Project table of crystals that contain aluminium with Debye temperature, elastic constant C11, bulk modulus and elastic constant C44

This table holds the Debye temperature, elastic constant C11, bulk modulus and elastic constant C44 for 10 crystals that contain aluminium. None of it is measured: the numbers were computed with PET-OMat-S, using UPET.

| crystal | structure | elastic Debye temperature (K) | C11 (GPa) | bulk modulus (GPa) | C44 (GPa) |
|---|---|---|---|---|---|
| Al2Ga2InSb5 | R3m | 235.99 | 79 | 42.6 | 22 |
| Al10CuW | R-3 | 347.34 | 148 | 103.2 | 20 |
| YAl3 | Cu3Au type | 476.82 | 146 | 71.9 | 55 |
| Ti2Al12WMo | P4/mmm | 543.03 | 183 | 119.4 | 91 |
| TiAlWC | P-3m1 | 501.99 | 287 | 158.9 | 118 |
| Al2NiAg | P-6m2 | 343.22 | 133 | 96.3 | 44 |
| AlGaBiP | P3m1 | 224.47 | 84 | 48.3 | 14 |
| Al3NiCuRu | P4mm | 484.83 | 224 | 151.7 | 100 |
| Al3RhN | Pm-3m | 428.50 | 215 | 177.4 | 65 |
| Al3PN2 | I-4m2 | 706.42 | 239 | 139.6 | 102 |

Of all the entries, Al3RhN has the highest bulk modulus, at 177.4 GPa, and Al2Ga2InSb5 has the lowest, at 42.6 GPa. Where the bulk modulus is higher, the elastic constant C11 is usually higher too. For Al3RhN and Al3PN2 the rule breaks down. The bulk modulus is 177.4 GPa for Al3RhN and 139.6 GPa for Al3PN2, while the elastic constant C11 is 215 GPa for Al3RhN and 239 GPa for Al3PN2, so the elastic constant C11 of Al3RhN is lower.